The density, band gap and mean nearest-neighbour distance of crystals of space group P4/nmm

We calculated the density, band gap and mean nearest-neighbour distance of 8 crystals of space group P4/nmm with LDA in SIESTA 5.4.2, and the results are listed below.

```
crystal  density (g/cm³)  band gap (eV)  mean nearest-neighbour distance (Å)
SrHBr               4.64           3.49                                 2.69
KLiS                2.15           3.29                                 2.69
NaLiS               2.07           3.23                                 2.53
RbLiS               3.15           2.97                                 2.74
LiZnN               4.86           1.20                                 2.12
NiRu2              11.82           0.00                                 2.53
CoSe                7.11           0.00                                 2.29
TaNbN              12.60           0.00                                 2.19
```

A larger band gap mostly goes with a lower density in this table, although the trend is not strict. Not all crystals follow this pattern. The band gap is larger for SrHBr (3.49 eV) than for NaLiS (3.23 eV), whereas the density of SrHBr (4.64 g/cm³) is higher than that of NaLiS (2.07 g/cm³).